**Crystals that contain mercury: minimum direct gap and effective hole mass**

Here we collect 11 crystals that contain mercury and list their minimum direct gap and effective hole mass. All values were calculated with PBEsol, using VASP.

| crystal | structure | minimum direct gap (eV) | hole mass (mₑ) |
|---|---|---|---|
| Zn2HgTe3 | I-4m2 | 0.393 | 0.09 |
| LiHgPO4 | Pnma | 1.566 | 1.76 |
| Cd4HgS5 | P6_3mc | 0.566 | 0.34 |
| CdHgW2O8 | P2 | 2.454 | 1.10 |
| Cd3HgSeS3 | P3m1 | 0.300 | 0.14 |
| Mg2HgTe3 | I-4m2 | 1.018 | 0.25 |
| Zn2HgSeS2 | P3m1 | 0.529 | 0.19 |
| AlHgNO | Pmma | 1.933 | 1.20 |
| BaHg2Si2S7 | Pc | 1.860 | 1.79 |
| Cd2HgS3 | I-4m2 | 0.438 | 0.16 |
| TiHgB2O6 | R-3 | 2.453 | 0.96 |

The largest effective hole mass in the table belongs to BaHg2Si2S7, at 1.79 mₑ, and the smallest to Zn2HgTe3, at 0.09 mₑ. In most cases, going to a crystal with a larger minimum direct gap also brings a larger effective hole mass. The tendency does not hold everywhere. Take CdHgW2O8 and BaHg2Si2S7: CdHgW2O8 has the larger minimum direct gap, 2.454 eV against 1.860 eV, but its effective hole mass of 1.10 mₑ is smaller than the 1.79 mₑ of BaHg2Si2S7. Another pair that goes against the trend is TiHgB2O6 and LiHgPO4. The minimum direct gap of TiHgB2O6 is larger, 2.453 eV versus 1.566 eV, but its effective hole mass of 0.96 mₑ is smaller than the 1.76 mₑ of LiHgPO4. The mean effective hole mass is 1.25 mₑ for the 4 crystals that contain oxygen and 0.42 mₑ for all the others.